**Calculated elastic constant C11, bulk modulus and lattice parameter a for crystals of space group P-6m2 that contain selenium**

This page collects calculated elastic constant C11, bulk modulus and lattice parameter a for 11 crystals of space group P-6m2 that contain selenium. The calculations used PET-OMat-S+D3(BJ) in UPET 0.3.1.

| crystal | C11 (GPa) | bulk modulus (GPa) | a (Å) |
|---|---|---|---|
| WMo3Se2S6 | 208.58 | 59.7 | 3.1807 |
| MoTeSe | 146.70 | 55.4 | 3.3822 |
| Al2SeS | 97.44 | 31.8 | 3.6466 |
| Ca3Se2S | 94.92 | 54.6 | 4.0381 |
| GaInSeS | 78.79 | 29.7 | 3.8127 |
| GaInSe2 | 78.35 | 29.6 | 3.9032 |
| La2Se2S | 76.31 | 50.2 | 4.5849 |
| Sr3Se2S | 75.78 | 45.4 | 4.2716 |
| GaTlSeS | 70.13 | 28.7 | 3.8593 |
| GaInTeSe | 65.89 | 28.3 | 4.0692 |
| Ba3Se2S | 60.23 | 39.4 | 4.5352 |

La2Se2S has the largest lattice parameter a here (4.5849 Å). WMo3Se2S6 has the smallest (3.1807 Å). A higher elastic constant C11 mostly goes with a smaller lattice parameter a here. La2Se2S and GaInTeSe go against this tendency. La2Se2S has the higher elastic constant C11 (76.31 GPa against 65.89 GPa), but its lattice parameter a is larger (4.5849 Å against 4.0692 Å). Ca3Se2S and GaTlSeS are another exception. Ca3Se2S has the higher elastic constant C11, with 94.92 GPa against 70.13 GPa. Yet its lattice parameter a is larger, with 4.0381 Å against 3.8593 Å. The series Ca3Se2S 4.0381 Å, Sr3Se2S 4.2716 Å, Ba3Se2S 4.5352 Å changes one element down a group. The lattice parameter a goes up with every step.